### Maximum zone-centre phonon frequency without LO shift, mean nearest-neighbour distance and formation energy across crystals of space group C2/m

The maximum zone-centre phonon frequency without LO shift, mean nearest-neighbour distance and formation energy in this table come from SevenNet-0 calculations in SevenNet and cover 7 crystals of space group C2/m. I took the mean atomic mass straight from the formula, not from the calculations.

| crystal | mean atomic mass (u) | max. phonon at Γ, no LO shift (cm⁻¹) | mean nearest-neighbour distance (Å) | formation energy (eV/atom) |
|---|---|---|---|---|
| Zr2V2WMo | 94.0 | 190.17 | 2.79 | -0.14 |
| Nb2V2WMo | 94.6 | 220.71 | 2.68 | -0.11 |
| Ti5SnP6 | 45.3 | 323.92 | 2.50 | -0.96 |
| MgZnGeSe4 | 68.3 | 317.69 | 2.46 | -0.49 |
| Li2VNiS4 | 31.5 | 305.62 | 2.41 | -0.85 |
| AlGaS3 | 38.6 | 366.76 | 2.32 | -0.84 |
| WMo2N3 | 69.6 | 705.24 | 2.17 | -0.41 |

The highest maximum zone-centre phonon frequency without LO shift in the table belongs to WMo2N3 (705.24 cm⁻¹), the lowest to Zr2V2WMo (190.17 cm⁻¹). Crystals with a larger mean nearest-neighbour distance mostly have a lower maximum zone-centre phonon frequency without LO shift, though not in every case. Ti5SnP6 does not fit the trend. Compared with Li2VNiS4, its mean nearest-neighbour distance is larger (2.50 Å against 2.41 Å), while its maximum zone-centre phonon frequency without LO shift is higher (323.92 cm⁻¹ against 305.62 cm⁻¹). Averaged over the 3 crystals that contain vanadium, the maximum zone-centre phonon frequency without LO shift is 238.83 cm⁻¹, against 428.40 cm⁻¹ for the rest.